## Calculated minimum direct gap and formation energy of crystals that contain oxygen

Calculations with PBE in CP2K provide the minimum direct gap and formation energy of the 13 crystals that contain oxygen shown in the table below. The column of mean atomic mass is obtained from the formula of each crystal rather than from the calculations.

```
crystal,minimum direct gap (eV),formation energy (eV/atom),mean atomic mass (u)
LaHfNO2 (Pmma),1.240,-2.7940,72.68
La3LuO6 (Cm),3.899,-3.3361,68.77
CdSn5O6 (Cm),1.395,-1.1163,66.83
Ba2SrZr3O9 (Cmmm),3.402,-3.2843,52.00
KLiTa2O6 (Cmmm),2.279,-2.6986,50.39
ZrHf2SiO8 (Pmm2),1.635,-3.0032,50.36
SrZrO3 (R3m),3.857,-3.2481,45.37
Cd2SiO4 (Pbam),0.911,-1.6149,45.27
BaCaYPO6 (F-43m),4.332,-2.7421,39.33
TaNbV2O10 (P4),1.708,-2.5567,38.27
MgZnO2 (P-6m2),1.912,-1.9958,30.42
ZrTi3O8 (Pm),3.038,-3.0817,30.23
Sc3AlO6 (R3),4.375,-3.3589,25.78
```

The table shows a broad inverse tendency: where the minimum direct gap is larger, the formation energy is usually lower. MgZnO2 departs from this tendency. Its minimum direct gap is larger than that of LaHfNO2 (1.912 eV against 1.240 eV), yet its formation energy is higher (-1.9958 eV/atom against -2.7940 eV/atom). Within this set, the largest minimum direct gap belongs to Sc3AlO6 (4.375 eV), while the smallest minimum direct gap is found for Cd2SiO4 (0.911 eV).